**Crystals that contain titanium: calculated minimum direct gaps**

Using mBJ calculations run in VASP, the minimum direct gaps were determined for 11 crystals that contain titanium. The results are shown below. All structures entering these calculations had previously been relaxed with PBEsol. The column for the mean atomic mass requires no calculation, as its values are determined by the chemical formula alone.

| crystal | structure | mean atomic mass (u) | minimum direct gap (eV) |
|---|---|---|---|
| TiSiO4 | P2_1/c | 23.3 | 2.657 |
| CaTiO3 | R-3 | 27.2 | 4.687 |
| Ti2GaCuO6 | R3 | 32.5 | 0.897 |
| SrTi2GeO6 | P4/mmm | 35.2 | 3.006 |
| ZrTiZn2O6 | R3 | 36.6 | 3.638 |
| TiCu4S4 | I-42m | 47.8 | 1.887 |
| HfTiO4 | Cm | 48.4 | 4.070 |
| HfTiO4 | I-4m2 | 48.4 | 3.564 |
| Sr3HfTiO7 | I4mm | 50.1 | 3.203 |
| TiSiPb2O6 | Fm-3m | 58.6 | 2.200 |
| ZrHfTi2Se8 | Pm | 83.1 | 0.779 |

- Among all entries, the largest minimum direct gap is found for CaTiO3 and the smallest minimum direct gap for ZrHfTi2Se8, with values of 4.687 eV and 0.779 eV respectively.
- Here the minimum direct gap varies without any evident dependence on the mean atomic mass.
- TiCu4S4 and HfTiO4 (I-4m2) have almost the same mean atomic mass, 47.8 u and 48.4 u, yet their values of the minimum direct gap differ clearly, at 1.887 eV and 3.564 eV.